This table holds calculated volume per atom and density for 8 crystals that contain yttrium. The method was PET-MAD-S 1.6, and the program UPET 0.3.1. Unlike the other columns, the mean atomic mass was not calculated but derived from the formula.

| crystal | structure | volume per atom (Å³) | density (g/cm³) | mean atomic mass (u) |
|---|---|---|---|---|
| Y2S3 | P-3m1 | 23.58 | 3.859 | 54.8 |
| Y3Ti3Al2C2 | P4mm | 18.86 | 4.300 | 48.8 |
| RbYCdN2 | Pm | 24.62 | 4.247 | 63.0 |
| Y2AlIn2N5 | Imm2 | 12.63 | 6.635 | 50.4 |
| YTaGa2As2 | F222 | 18.35 | 8.433 | 93.2 |
| YGa6InN8 | P-42m | 12.63 | 6.035 | 45.9 |
| YAsO4 | I4_1/a | 11.67 | 5.401 | 38.0 |
| Y3AlN4 | I4/mmm | 13.71 | 5.293 | 43.7 |

The volume per atom ranges from 11.67 Å³ for YAsO4 to 24.62 Å³ for RbYCdN2. As a tendency, the crystals whose volume per atom is larger also show a higher mean atomic mass. Against the tendency, Y2S3 shows a larger volume per atom than YTaGa2As2 (23.58 Å³ against 18.35 Å³) together with a lower mean atomic mass (54.8 u against 93.2 u).